## Summary of maximum gap near the Fermi level, substitution energy and distance to the site's neighbours for point defects in crystals that contain arsenic

Listed here are 12 point defects in crystals that contain arsenic with their maximum gap near the Fermi level, substitution energy and distance to the site's neighbours, all calculated at the r2SCAN level using the unnamed plane-wave code.

\begin{tabular}{lrrrrr}
\hline
crystal & crystal structure & defect & max. gap near the Fermi level (eV) & substitution energy (eV) & mean distance to neighbours (Å) \\
\hline
InAs & zinc blende & Se-doped, cell of 32 atoms & 0.6 & 3.23 & 2.693 \\
Al4Ga4As3P5 & Cm & Si-doped, cell of 32 atoms & 1.4 & 2.34 & 2.405 \\
GaInAsP & I2\_12\_12\_1 & Si-doped, cell of 32 atoms & 0.9 & 1.75 & 2.487 \\
MgSnAsP & I2\_12\_12\_1 & In-doped, cell of 40 atoms & 1.2 & 1.60 & 2.623 \\
Al2In3SbAs4 & Cm & Pb-doped, cell of 30 atoms & 0.2 & 1.41 & 2.787 \\
CdAs2 & I4\_122 & Au-doped, cell of 24 atoms & 0.6 & 1.35 & 2.675 \\
CdSiAs2 & I-42d & Ge-doped, cell of 32 atoms & 0.7 & 1.34 & 2.517 \\
SrCd2AsP & P4mm & Au-doped, cell of 30 atoms & 1.2 & 0.58 & 3.077 \\
Ga2AgAsSe2 & I-4m2 & Zn-doped, cell of 30 atoms & 0.4 & 0.46 & 2.450 \\
GaAs & wurtzite & In-doped, cell of 36 atoms & 0.9 & 0.29 & 2.596 \\
AlIn5As6 & Cm & P-doped, cell of 24 atoms & 0.5 & 0.02 & 2.545 \\
ZnCdAs4 & F222 & P-doped, cell of 24 atoms & 0.8 & 0.00 & 2.438 \\
\hline
\end{tabular}

Si-doped Al4Ga4As3P5 has the largest maximum gap near the Fermi level in the table (1.4 eV), and Pb-doped Al2In3SbAs4 the smallest maximum gap near the Fermi level (0.2 eV). The substitution energy and the maximum gap near the Fermi level do not appear to be related here in any clear way. The 4 crystals that contain phosphorus have a mean maximum gap near the Fermi level of 1.2 eV, against 0.6 eV for the rest. All defects are neutral, with energies given for atoms exchanged with the pure elements.